This table holds calculated band gap, shear modulus, elastic constant C12 and mean nearest-neighbour distance for 7 crystals of three elements. The method was PW91, and the program was Quantum ESPRESSO.

| crystal | structure | band gap (eV) | shear modulus (GPa) | C12 (GPa) | mean nearest-neighbour distance (Å) |
|---|---|---|---|---|---|
| CaTiO3 | cubic perovskite | 1.890 | 104 | 97.32 | 2.10 |
| SrTiO3 | cubic perovskite | 1.842 | 110 | 99.05 | 2.13 |
| PbTiO3 | cubic perovskite | 1.669 | 92 | 119.30 | 2.15 |
| Ti4C3N | Pm-3m | 0.000 | 195 | 124.43 | 2.15 |
| BaTiO3 | cubic perovskite | 1.779 | 107 | 106.40 | 2.18 |
| ScNiBi | half-Heusler | 0.182 | 53 | 52.09 | 2.71 |
| YNiBi | half-Heusler | 0.199 | 49 | 39.88 | 2.81 |

The elastic constant C12 spans from 39.88 GPa for YNiBi to 124.43 GPa for Ti4C3N. In most cases, where the shear modulus is higher, the elastic constant C12 is higher. The trend fails for SrTiO3 against PbTiO3. Shear modulus: 110 GPa and 92 GPa. Elastic constant C12: 99.05 GPa and 119.30 GPa. The elastic constant C12 of SrTiO3 is lower despite the higher shear modulus.